**Lattice parameter a and density across crystals of space group Amm2**

This table covers 7 crystals of space group Amm2. Their lattice parameter a and density were calculated in GPAW at the rSCAN level. The mean atomic mass is not a calculated result but follows from the formula.

```
crystal    mean atomic mass (u)  a (Å)  density (g/cm³)
In4As3P                   89.38  4.275              5.4
Ga4As3P                   66.83  3.981              5.0
Al4As3P                   45.46  3.979              3.4
AlGa3P4                   45.01  3.874              3.6
Ti5NiSi2B                 40.56  3.352              4.9
KNbO3                     36.00  3.941              4.6
Al4AsP3                   34.47  3.907              2.7
```

Looking across the table, mean atomic mass and lattice parameter a mostly move together, a higher mean atomic mass usually meaning a larger lattice parameter a. AlGa3P4 runs against this trend: its mean atomic mass is higher than that of KNbO3 (45.01 u against 36.00 u), yet its lattice parameter a, at 3.874 Å, is smaller than the 3.941 Å of KNbO3.